Crystals of the CsCl type: transverse speed of sound, mean nearest-neighbour distance and shear modulus

The table lists transverse speed of sound, mean nearest-neighbour distance and shear modulus for 8 crystals of the CsCl type, calculated with LDA in GPAW 26.7.0.

| crystal | transverse speed of sound (km/s) | mean nearest-neighbour distance (Å) | shear modulus (GPa) |
|---|---|---|---|
| RuSi | 3.704 | 2.51 | 120.95 |
| AlRh | 3.449 | 2.56 | 99.18 |
| ZrRu | 2.945 | 2.77 | 84.20 |
| AlNi | 3.636 | 2.45 | 82.62 |
| ScPt | 1.945 | 2.80 | 44.86 |
| ScAg | 2.272 | 2.89 | 35.27 |
| LiIn | 2.106 | 2.85 | 25.15 |
| CaIn | 2.237 | 3.23 | 24.74 |

- Mean nearest-neighbour distance ranges from 2.45 Å for AlNi to 3.23 Å for CaIn.
- Where the shear modulus is higher, the mean nearest-neighbour distance is usually smaller.
- An exception: AlRh has a higher shear modulus than AlNi (99.18 GPa against 82.62 GPa), while its mean nearest-neighbour distance is larger (2.56 Å against 2.45 Å).